Calculated values of volume per atom, density and formation energy for 13 crystals of space group P3m1 that contain selenium are collected in the table. The calculations used rev-vdW-DF2 in VASP. The column of mean atomic mass follows from the formula alone.

| crystal | volume per atom (Å³) | density (g/cm³) | formation energy (eV/atom) | mean atomic mass (u) |
|---|---|---|---|---|
| Nb2Mo2Se7S | 20.91 | 6.4 | -0.8113 | 80.21 |
| ZrTaSnSe6 | 24.36 | 6.5 | -0.7950 | 96.08 |
| ZrWSe4 | 22.76 | 7.2 | -0.7548 | 98.49 |
| HfPbSeC | 22.52 | 8.8 | 0.0053 | 119.17 |
| Ta2Mo2Se7S | 20.99 | 7.5 | -0.7854 | 94.89 |
| TiSn2Se2S4 | 22.75 | 4.6 | -0.7218 | 63.50 |
| V2Mo2Se7S | 19.90 | 6.1 | -0.7391 | 73.22 |
| La2AlAuSe5 | 27.52 | 6.0 | -1.1197 | 99.63 |
| Ta2NbReSe8 | 21.62 | 8.1 | -0.6541 | 106.07 |
| GeTeSe | 24.58 | 6.3 | -0.0263 | 93.07 |
| TiSn2Se5S | 24.27 | 5.4 | -0.6186 | 79.13 |
| Ti2Sn3Se5S5 | 23.08 | 4.8 | -0.7387 | 67.13 |
| NbMo3Te5Se3 | 23.72 | 7.3 | -0.4216 | 104.64 |

At the top of the range, HfPbSeC reaches a density of 8.8 g/cm³. At the bottom stands TiSn2Se2S4 with 4.6 g/cm³. In most cases, the mean atomic mass is higher where the density is higher. Compare Nb2Mo2Se7S with La2AlAuSe5: Nb2Mo2Se7S has the higher density, 6.4 g/cm³ against 6.0 g/cm³, and still its mean atomic mass (80.21 u) is lower than that of La2AlAuSe5 (99.63 u). Comparing volumes per atom, 27.52 Å³ for La2AlAuSe5 and 20.91 Å³ for Nb2Mo2Se7S, shows why La2AlAuSe5 is the less dense crystal despite its heavier atoms. Density is mean atomic mass divided by volume per atom, and here the volume difference wins.